The mean nearest-neighbour distance and surface energy of 13 films with (001) faces are shown below. They were computed with GPAW at the PBEsol level.

| crystal | crystal structure | film | mean nearest-neighbour distance (Å) | surface energy (J/m²) |
|---|---|---|---|---|
| SiO2(001) | P4_32_12 | 4.6 Å | 1.584 | 1.4 |
| TiGe2O6(001) | C2 | 11.6 Å | 1.760 | 0.7 |
| CdSnO3(001) | Pnma | 11.0 Å | 2.089 | 1.2 |
| TiCu4S4(001) | I-42m | 20.9 Å | 2.286 | 0.3 |
| RuSi(001) | P2_13 | 4.7 Å | 2.386 | 2.3 |
| ReTeS(001) | F-43m | 10.0 Å | 2.449 | 0.7 |
| TiSe(001) | Pnma | 6.2 Å | 2.525 | 1.0 |
| SrPtSi(001) | P2_13 | 6.5 Å | 2.542 | 1.2 |
| Rh(001) | fcc | 17.0 Å | 2.654 | 2.8 |
| LiBr(001) | rock salt | 16.5 Å | 2.659 | 0.1 |
| CsAgCl2(001) | Cmcm | 5.5 Å | 2.729 | 0.1 |
| Zr2Ag(001) | I4/mmm | 6.0 Å | 2.935 | 2.4 |
| CsSrBr3(001) | Pnma | 8.1 Å | 3.056 | 0.2 |

The mean nearest-neighbour distance does not follow the surface energy in any clear way here.